In this example, 14 crystals of three elements are compared. Their net spin moment per atom outside the frozen 4f shells, formation energy and volume per atom were calculated with PBE, using VASP 6.6.1.

| crystal | structure | net moment per atom, without frozen 4f (μB) | formation energy (eV/atom) | volume per atom (Å³) |
|---|---|---|---|---|
| Nd2Ga2Co15 | R-3m | 1.10 | -0.077 | 13.3 |
| HoCo2Ge | Pnma | 0.28 | -0.389 | 15.6 |
| NdCoAs | Pnma | 0.27 | -0.769 | 18.9 |
| Dy9Mn5Cu4 | Pmmm | 0.17 | 0.027 | 21.9 |
| Tm2CoNi2 | Cmce | 0.12 | -0.383 | 16.8 |
| TmMn2C2 | Fddd | 0.07 | -0.302 | 11.3 |
| Ho3Mn4Au4 | Fmm2 | 0.04 | -0.189 | 21.1 |
| DyFeGe | Pnma | 0.00 | -0.508 | 18.1 |
| Pr2Ni7P4 | Pmn2_1 | 0.00 | -0.841 | 14.1 |
| Tb2Co3P5 | Ibam | 0.00 | -0.872 | 14.4 |
| Pr4Cr3C6 | R-3m | 0.00 | 0.521 | 15.4 |
| Nd11In9Ni4 | Cmmm | 0.00 | -0.494 | 26.0 |
| Tb3Ga2Ni6 | Im-3m | 0.00 | -0.543 | 16.0 |
| TmCr2B | P6_222 | 0.00 | 0.078 | 14.4 |

The formation energy does not follow the net spin moment per atom outside the frozen 4f shells in any clear way for the crystals listed here. The lowest formation energy in this set, -0.872 eV/atom, belongs to Tb2Co3P5, and the highest formation energy, 0.521 eV/atom, belongs to Pr4Cr3C6.

PBE usually gives volumes slightly larger than measured, and therefore densities that are slightly too low.